Calculated formation energy, density and volume per atom of crystals that contain tungsten

The following table reports calculated formation energy, density and volume per atom for 16 crystals that contain tungsten. The calculations were made with rVV10, and the unnamed code was used throughout.

| crystal | formation energy (eV/atom) | density (g/cm³) | volume per atom (Å³) |
|---|---|---|---|
| ReW3TeS7 (P3m1) | -0.6762 | 7.811 | 19.3 |
| Ta3WTe6Se2 (P3m1) | -0.2611 | 8.607 | 26.5 |
| Ti3WSe5S3 (P3m1) | -0.9460 | 5.331 | 21.2 |
| Hf3WTe3Se5 (P3m1) | -0.7102 | 7.822 | 26.5 |
| WTeS (R3m) | -0.3724 | 8.557 | 22.2 |
| Ta2W2Se5S3 (P3m1) | -0.7297 | 8.023 | 21.1 |
| ZrWMo2Te8 (Pm) | -0.2228 | 7.545 | 27.3 |
| Re2W2Se7S (Pm) | -0.3033 | 8.771 | 20.9 |
| WTe2 (CdI2 type) | 0.2154 | 9.074 | 26.8 |
| WMoTe4 (Pm) | -0.0887 | 8.117 | 26.9 |
| WMoTe4 (P-3m1) | -0.0761 | 8.222 | 26.6 |
| Re3WTe3Se5 (P3m1) | 0.0248 | 9.022 | 23.3 |
| TiWMo2Te8 (Pmm2) | -0.1924 | 7.434 | 26.9 |
| ReW2MoS8 (P3m1) | -0.7769 | 6.769 | 18.5 |
| MgWGe2O5 (P3m1) | -1.4884 | 5.524 | 14.5 |
| W2Sn2TeSeS6 (P3m1) | -0.3426 | 6.115 | 22.7 |

A tendency is apparent: the density is mostly higher in those crystals where the formation energy is higher. The tendency does not hold for TiWMo2Te8 and WTeS. With a formation energy of -0.1924 eV/atom, TiWMo2Te8 lies above WTeS at -0.3724 eV/atom, yet the density of TiWMo2Te8 is lower, with 7.434 g/cm³ against 8.557 g/cm³. A further exception is found in WMoTe4 (Pm) and Re2W2Se7S: WMoTe4 (Pm) has the higher formation energy (-0.0887 eV/atom against -0.3033 eV/atom), yet its density (8.117 g/cm³) is lower than that of Re2W2Se7S (8.771 g/cm³).